## Computed minimum direct gap and refractive index for crystals of space group P3_221

We calculated the minimum direct gap and refractive index of 11 crystals of space group P3_221. The calculations used PBEsol and were run in VASP.

| crystal | minimum direct gap (eV) | long-wavelength refractive index |
|---|---|---|
| HfO2 | 4.6 | 1.64 |
| AlPO4 | 5.7 | 1.55 |
| SiO2 | 6.0 | 1.58 |
| CO2 | 6.3 | 1.87 |
| TiO2 | 3.5 | 1.91 |
| AlNO4 | 5.7 | 1.73 |
| SiS2 | 2.4 | 2.50 |
| SiSe2 | 1.6 | 2.89 |
| AlAsO4 | 4.0 | 1.66 |
| AlSbO4 | 2.7 | 1.75 |
| S | 2.3 | 2.37 |

- SiSe2 has the highest refractive index in the table, 2.89. AlPO4 has the lowest, 1.55.
- Crystals with a larger minimum direct gap mostly have a lower refractive index.
- CO2 and HfO2 break the tendency. With 6.3 eV, CO2 has a larger minimum direct gap than HfO2, which has 4.6 eV. Yet the refractive index of CO2, 1.87, is higher than that of HfO2, 1.64.
- The series AlNO4 1.73, AlPO4 1.55, AlAsO4 1.66, AlSbO4 1.75 replaces one element by the next one down its group. The refractive index neither rises nor falls all the way.
- The mean refractive index is 1.71 for the 8 crystals that contain oxygen, and 2.59 for the others.